Crystals of three elements compared by heat capacity at 300 K, bulk modulus and linear thermal expansion coefficient at 300 K

The table covers 14 crystals of three elements. For each one it lists the heat capacity at 300 K, bulk modulus and linear thermal expansion coefficient at 300 K, as calculated in VASP with PBEsol.

```json
[
  {"crystal": "CoCuO2", "structure": "R-3m", "isobaric heat capacity at 300 K (J/(K·mol of atoms))": 18.10, "bulk modulus (GPa)": 206, "linear thermal expansion at 300 K (×10⁻⁶/K)": 5.9},
  {"crystal": "MgTi3B8", "structure": "P6/mmm", "isobaric heat capacity at 300 K (J/(K·mol of atoms))": 14.89, "bulk modulus (GPa)": 234, "linear thermal expansion at 300 K (×10⁻⁶/K)": 5.3},
  {"crystal": "Y2AsP", "structure": "P4/mmm", "isobaric heat capacity at 300 K (J/(K·mol of atoms))": 23.55, "bulk modulus (GPa)": 87, "linear thermal expansion at 300 K (×10⁻⁶/K)": 9.5},
  {"crystal": "Li2InPt", "structure": "F-43m", "isobaric heat capacity at 300 K (J/(K·mol of atoms))": 23.11, "bulk modulus (GPa)": 82, "linear thermal expansion at 300 K (×10⁻⁶/K)": 15.3},
  {"crystal": "LaY3Se4", "structure": "Pm-3m", "isobaric heat capacity at 300 K (J/(K·mol of atoms))": 24.91, "bulk modulus (GPa)": 84, "linear thermal expansion at 300 K (×10⁻⁶/K)": 12.8},
  {"crystal": "NbAlCu2", "structure": "Heusler", "isobaric heat capacity at 300 K (J/(K·mol of atoms))": 24.17, "bulk modulus (GPa)": 166, "linear thermal expansion at 300 K (×10⁻⁶/K)": 10.7},
  {"crystal": "LiNi2P2", "structure": "I4/mmm", "isobaric heat capacity at 300 K (J/(K·mol of atoms))": 22.53, "bulk modulus (GPa)": 134, "linear thermal expansion at 300 K (×10⁻⁶/K)": 11.8},
  {"crystal": "CdPb3Te4", "structure": "R-3m", "isobaric heat capacity at 300 K (J/(K·mol of atoms))": 25.57, "bulk modulus (GPa)": 48, "linear thermal expansion at 300 K (×10⁻⁶/K)": 19.1},
  {"crystal": "ScCuS2", "structure": "P3m1", "isobaric heat capacity at 300 K (J/(K·mol of atoms))": 22.93, "bulk modulus (GPa)": 97, "linear thermal expansion at 300 K (×10⁻⁶/K)": 11.4},
  {"crystal": "Li2AlPd", "structure": "F-43m", "isobaric heat capacity at 300 K (J/(K·mol of atoms))": 22.08, "bulk modulus (GPa)": 75, "linear thermal expansion at 300 K (×10⁻⁶/K)": 16.9},
  {"crystal": "ScAlRh2", "structure": "P4/mmm", "isobaric heat capacity at 300 K (J/(K·mol of atoms))": 23.25, "bulk modulus (GPa)": 180, "linear thermal expansion at 300 K (×10⁻⁶/K)": 8.9},
  {"crystal": "LuOF", "structure": "R-3m", "isobaric heat capacity at 300 K (J/(K·mol of atoms))": 21.17, "bulk modulus (GPa)": 155, "linear thermal expansion at 300 K (×10⁻⁶/K)": 11.6},
  {"crystal": "InAgSe2", "structure": "R-3m", "isobaric heat capacity at 300 K (J/(K·mol of atoms))": 25.53, "bulk modulus (GPa)": 75, "linear thermal expansion at 300 K (×10⁻⁶/K)": 18.9},
  {"crystal": "PtIrSi", "structure": "half-Heusler", "isobaric heat capacity at 300 K (J/(K·mol of atoms))": 22.82, "bulk modulus (GPa)": 261, "linear thermal expansion at 300 K (×10⁻⁶/K)": 6.3}
]
```

As a rule, the crystals with a higher bulk modulus have a smaller linear thermal expansion coefficient at 300 K, though the rule is not strict. The tendency does not hold everywhere. Take LuOF and Y2AsP: LuOF has the higher bulk modulus, 155 GPa against 87 GPa, but its linear thermal expansion coefficient at 300 K of 11.6 ×10⁻⁶/K is larger than the 9.5 ×10⁻⁶/K of Y2AsP. If we sort the table by bulk modulus, PtIrSi comes out on top with 261 GPa and CdPb3Te4 at the bottom with 48 GPa.